For 8 films that contain hydrogen, we calculated the electron affinity, surface energy, minimum direct gap and ionisation energy with PBEsol, using Quantum ESPRESSO 7.5, and gathered the results in the table.

```
crystal         crystal structure    film  electron affinity (eV)  surface energy (J/m²)  minimum direct gap (eV)  ionisation energy (eV)
Cs3HF2(001)                  Immm  12.8 Å                    0.65                    0.3                      3.2                     3.2
Ba2HF3(11-20)                 R3m   6.6 Å                    0.78                    0.4                      3.2                     3.9
BaH2(010)                    Pnma  10.3 Å                    1.10                    0.5                      2.7                     3.6
Ca2OsH6(111)                Fm-3m   4.1 Å                    1.13                    0.6                      2.7                     3.8
KHF2(100)                  I4/mcm  14.0 Å                    1.41                    0.2                      6.9                     8.3
Na2PtH6(111)                Fm-3m  12.5 Å                    2.12                    0.2                      3.7                     5.7
BaAlSiH(11-20)               P3m1  10.8 Å                    3.29                    0.9                      0.7                     3.7
AlH3(11-20)                  R-3c  11.0 Å                    4.55                    0.7                      2.3                     6.5
```

KHF2(100) has the largest minimum direct gap in the table, at 6.9 eV, and BaAlSiH(11-20) the smallest, at 0.7 eV. Here surface energy and minimum direct gap pull in opposite directions. Where the surface energy is higher, the minimum direct gap is usually smaller. On average, the minimum direct gap is 4.4 eV for the 3 crystals that contain fluorine and 2.4 eV for the others.